Calculated mean nearest-neighbour distance and minimum direct gap for films with (11-20) faces that contain phosphorus

For 11 films with (11-20) faces that contain phosphorus, mean nearest-neighbour distance and minimum direct gap were computed with PBEsol, using VASP, and are collected below.

```json
[
  {"crystal": "Ga3SbAsP(11-20)", "crystal structure": "P3m1", "film": "4.1 Å", "mean nearest-neighbour distance (Å)": 2.3894, "minimum direct gap (eV)": 1.6},
  {"crystal": "In2SbP(11-20)", "crystal structure": "P3m1", "film": "6.6 Å", "mean nearest-neighbour distance (Å)": 2.6013, "minimum direct gap (eV)": 1.0},
  {"crystal": "In3AsPN(11-20)", "crystal structure": "P3m1", "film": "8.0 Å", "mean nearest-neighbour distance (Å)": 2.3352, "minimum direct gap (eV)": 0.6},
  {"crystal": "Mg3P2(11-20)", "crystal structure": "P-3m1", "film": "12.4 Å", "mean nearest-neighbour distance (Å)": 2.5545, "minimum direct gap (eV)": 0.9},
  {"crystal": "Al4InP5(11-20)", "crystal structure": "R3m", "film": "3.9 Å", "mean nearest-neighbour distance (Å)": 2.3170, "minimum direct gap (eV)": 2.2},
  {"crystal": "GaAlP2(11-20)", "crystal structure": "R3m", "film": "3.9 Å", "mean nearest-neighbour distance (Å)": 2.2860, "minimum direct gap (eV)": 2.1},
  {"crystal": "AlP(11-20)", "crystal structure": "wurtzite", "film": "3.9 Å", "mean nearest-neighbour distance (Å)": 2.2991, "minimum direct gap (eV)": 2.3},
  {"crystal": "YZnPO(11-20)", "crystal structure": "R-3m", "film": "3.8 Å", "mean nearest-neighbour distance (Å)": 2.2091, "minimum direct gap (eV)": 1.9},
  {"crystal": "GaInSbP(11-20)", "crystal structure": "R3m", "film": "4.2 Å", "mean nearest-neighbour distance (Å)": 2.4311, "minimum direct gap (eV)": 1.6},
  {"crystal": "In3Sb2P(11-20)", "crystal structure": "P3m1", "film": "8.9 Å", "mean nearest-neighbour distance (Å)": 2.6724, "minimum direct gap (eV)": 0.8},
  {"crystal": "Al2InP3(11-20)", "crystal structure": "P3m1", "film": "7.9 Å", "mean nearest-neighbour distance (Å)": 2.3680, "minimum direct gap (eV)": 1.5}
]
```

On the whole, mean nearest-neighbour distance and minimum direct gap move in opposite directions. Where the mean nearest-neighbour distance is larger, the minimum direct gap is mostly smaller. Compared with In3AsPN(11-20), In2SbP(11-20) has a larger mean nearest-neighbour distance, 2.6013 Å against 2.3352 Å, and nevertheless a larger minimum direct gap, 1.0 eV against 0.6 eV. A further pair goes against the trend as well. Compared with YZnPO(11-20), Al4InP5(11-20) has the larger mean nearest-neighbour distance, 2.3170 Å against 2.2091 Å, but its minimum direct gap, at 2.2 eV, is larger than the 1.9 eV of YZnPO(11-20).